Listed below are 8 films with (001) faces that contain oxygen together with their ionisation energy, band gap and electron affinity, each obtained from an rSCAN calculation in VASP 6.6.1. Prior to these calculations, all structures had been relaxed using r2SCAN.

```
crystal       crystal structure    film  ionisation energy (eV)  band gap (eV)  electron affinity (eV)
LiScO2(001)            P4_12_12   4.9 Å                    5.13            3.6                    1.48
MgO(001)              rock salt   6.3 Å                    5.53            4.1                    1.41
MgHf2O5(001)               Cmcm   5.2 Å                    5.76            3.8                    1.98
Ag2CO3(001)              P2_1/m  14.8 Å                    6.55            1.1                    5.45
BaWO4(001)               I4_1/a  12.5 Å                    7.28            5.0                    2.29
AgReO4(001)              I4_1/a  11.6 Å                    7.43            2.2                    5.22
SnO2(001)                  Pbcn  10.5 Å                    7.61            1.1                    6.52
GeO2(001)              P4_12_12   9.0 Å                    8.40            2.7                    5.66
```

The band gap and the electron affinity broadly move in opposite directions: entries whose band gap is larger mostly have an electron affinity that is smaller. One departure from the trend involves BaWO4(001) and LiScO2(001). The band gap is 5.0 eV for BaWO4(001) and 3.6 eV for LiScO2(001), whereas the electron affinity is 2.29 eV and 1.48 eV respectively, so the electron affinity of BaWO4(001) is larger despite its larger band gap.